The table lists the density, mean nearest-neighbour distance and formation energy of 16 crystals that contain vanadium, calculated with SevenNet-0 in SevenNet 0.13.0. The mean atomic mass is not a calculated result but follows from the formula.

```
crystal,structure,density (g/cm³),mean atomic mass (u),mean nearest-neighbour distance (Å),formation energy (eV/atom)
VNiPt,C2/c,12.95,101.6,2.55,-0.46
HfTaVC2,R3m,11.27,86.9,2.16,-0.62
Hf3VC4,Pm-3m,11.18,79.3,2.28,-0.72
VNi2Sn,Heusler,8.64,71.8,2.62,-0.15
HfVNiSi2,I-4m2,7.84,68.9,2.46,-0.62
V6SnSb,Pm-3,7.47,68.3,2.49,-0.10
VGe3,Pm-3n,6.77,67.2,2.62,0.11
Ta2Nb2VMoN6,P-6,9.51,64.9,2.07,-0.74
ErVC2,R-3m,8.53,60.6,2.21,-0.40
Ti2Ta2NbVC6,Amm2,8.78,56.1,2.16,-0.69
V2Co,antifluorite,6.27,53.6,2.40,0.16
Ti4V4Mn4Fe3Co,I4mm,7.09,52.6,2.49,-0.34
HfV3N4,Cmmm,8.50,48.4,2.08,-1.17
VAlFe2,Heusler,6.77,47.4,2.47,-0.43
RbVCuN2,P-4m2,4.69,45.6,2.16,-0.23
VB2,P6_3/mmc,4.70,24.2,1.91,-0.66
```

The mean nearest-neighbour distance mostly rises with the formation energy: a higher formation energy tends to mean a larger mean nearest-neighbour distance. V2Co and VNiPt run against this: V2Co has the higher formation energy (0.16 eV/atom against -0.46 eV/atom), yet its mean nearest-neighbour distance is smaller (2.40 Å against 2.55 Å).

Of all entries, V2Co has the highest formation energy (0.16 eV/atom) and HfV3N4 the lowest (-1.17 eV/atom). The 4 crystals that contain hafnium have a mean formation energy of -0.78 eV/atom, the others one of -0.33 eV/atom.